**A look at Grüneisen parameter, linear thermal expansion coefficient at 300 K, heat capacity at 300 K and volume per atom in crystals of three elements**

Calculations with PBEsol, run in VASP 6.6.1, supplied the Grüneisen parameter, linear thermal expansion coefficient at 300 K, heat capacity at 300 K and volume per atom of the 7 crystals of three elements collected in the table below.

```
crystal	structure	Grüneisen parameter at 300 K	linear thermal expansion at 300 K (×10⁻⁶/K)	isobaric heat capacity at 300 K (J/(K·mol of atoms))	volume per atom (Å³)
KNa3I4	Pm-3m	1.9	46.1	26.46	35.734
Mg2AgRh	Heusler	1.9	15.4	24.00	15.889
Al3Cu2Ir	P4/mmm	2.2	13.4	23.54	13.087
Y3CuAu2	P-3m1	1.8	12.3	25.37	21.704
WGe3O8	Immm	1.5	8.0	18.96	10.125
Be4SeS3	P-43m	0.8	6.1	18.57	14.832
Hf2TaC3	P-3m1	1.7	5.2	18.86	11.743
```

WGe3O8 has the smallest volume per atom in the table (10.125 Å³), and KNa3I4 the largest (35.734 Å³). In most cases, the crystals with the larger volume per atom are also the ones with the higher heat capacity at 300 K. Not every crystal follows suit. Although Be4SeS3 exceeds WGe3O8 in volume per atom, with 14.832 Å³ against 10.125 Å³, its heat capacity at 300 K of 18.57 J/(K·mol of atoms) is lower than that of WGe3O8, which is 18.96 J/(K·mol of atoms).